The table below lists the band gap, ionisation energy and electron affinity of 6 films with (11-20) faces that contain sulfur. All values were calculated with r2SCAN in GPAW 26.7.0. Lattice and atomic positions were taken from an earlier relaxation carried out with PBE.

| crystal | crystal structure | film | band gap (eV) | ionisation energy (eV) | electron affinity (eV) |
|---|---|---|---|---|---|
| Mg3TeSeS(11-20) | P3m1 | 4.3 Å | 3.523 | 6.415 | 2.89 |
| LiGaS2(11-20) | R3m | 9.0 Å | 2.236 | 6.229 | 3.99 |
| ScCuS2(11-20) | P3m1 | 5.6 Å | 1.181 | 5.104 | 3.92 |
| Zn2SeS(11-20) | P3m1 | 7.9 Å | 2.842 | 6.319 | 3.48 |
| Pb2SeS(11-20) | R-3m | 8.6 Å | 1.575 | 4.942 | 3.37 |
| ZnBeTeS(11-20) | R3m | 7.8 Å | 2.358 | 5.576 | 3.22 |

The largest band gap in this set belongs to Mg3TeSeS(11-20) (3.523 eV) and the smallest to ScCuS2(11-20) (1.181 eV). Crystals with a higher ionisation energy tend to have a larger band gap as well. LiGaS2(11-20) and ZnBeTeS(11-20) go against this tendency: LiGaS2(11-20) has the higher ionisation energy (6.229 eV against 5.576 eV), yet its band gap is smaller, 2.236 eV against 2.358 eV.